The following table gives calculated values for 16 crystals of space group Cm. The minimum optical phonon frequency, bulk modulus and volume per atom were computed with PET-OMat-S, and all runs were performed with UPET 0.3.1.

| crystal | min. optical phonon at Γ (cm⁻¹) | bulk modulus (GPa) | volume per atom (Å³) |
|---|---|---|---|
| Fe3CoNi3 | 140.54 | 155.6 | 11.18 |
| ZrTa2Co8Ir | 88.87 | 211.5 | 12.70 |
| Nb3Co6CuW3 | 83.84 | 219.2 | 13.38 |
| Ni5Pt3Si8 | 77.23 | 169.1 | 13.39 |
| Ti3WSi8 | 89.20 | 140.7 | 14.31 |
| Al2In6PN7 | 47.09 | 114.5 | 15.72 |
| Al3Ga3Bi2N4 | 50.79 | 89.8 | 16.19 |
| Ge7C | 61.65 | 68.2 | 20.50 |
| MgNiSe2 | 39.55 | 47.8 | 22.39 |
| Si3GeSn | 64.16 | 66.1 | 23.77 |
| Si3Ge3Sn2 | 44.05 | 56.7 | 25.22 |
| GeSn6C | 23.76 | 41.6 | 29.30 |
| AlGa6Sb7 | 49.41 | 46.3 | 30.05 |
| Sn2Bi2Se5 | 27.84 | 30.6 | 30.53 |
| GaIn7Sb7N | 22.12 | 38.2 | 32.43 |
| SiSnPb | 32.81 | 39.0 | 32.52 |

The values of bulk modulus are bounded by those of Nb3Co6CuW3 and Sn2Bi2Se5, at 219.2 GPa and 30.6 GPa respectively. Crystals with a larger volume per atom tend to have a lower bulk modulus, although the relation is not strict. Nb3Co6CuW3 and Fe3CoNi3 form an exception: the larger volume per atom belongs to Nb3Co6CuW3 (13.38 Å³, compared with 11.18 Å³), whereas its bulk modulus (219.2 GPa) is higher than that of Fe3CoNi3 (155.6 GPa). Averaged over the 3 crystals that contain cobalt, the bulk modulus is 195.4 GPa. For the remaining crystals the mean is 73.0 GPa.